# Computed Fermi velocity and lattice parameter a of crystals of space group P4mm

For 9 crystals of space group P4mm, I calculated the Fermi velocity and lattice parameter a with rVV10 in the unnamed code, and the results are in the table below. As for the mean atomic mass, that is taken from the formula rather than calculated.

```
crystal  mean Fermi velocity (×10⁵ m/s)  a (Å)  mean atomic mass (u)
ZnFeO2                             3.32   3.86                    38
CuSnO2                             3.73   3.88                    54
ZnCuO2                             5.12   3.90                    40
NiGeSe2                            4.45   4.63                    72
CuGeSe2                            6.28   4.82                    74
ZnGeSe2                            5.43   5.02                    74
CdSnSe2                            4.59   5.32                    97
CdPbSe2                            5.25   5.37                   119
GeSnTe2                            4.86   5.42                   112
```

Of all the crystals here, GeSnTe2 has the largest lattice parameter a (5.42 Å) and ZnFeO2 the smallest (3.86 Å). Broadly speaking, a crystal with a higher mean atomic mass also has a larger lattice parameter a, but the pattern is not strict. CuSnO2 and ZnCuO2 go the other way. The mean atomic mass is 54 u for CuSnO2 and 40 u for ZnCuO2, so higher for CuSnO2, but the lattice parameter a of CuSnO2 is smaller, 3.88 Å against 3.90 Å. Taking the 3 crystals that contain oxygen, the mean lattice parameter a is 3.88 Å, against 5.10 Å for the rest.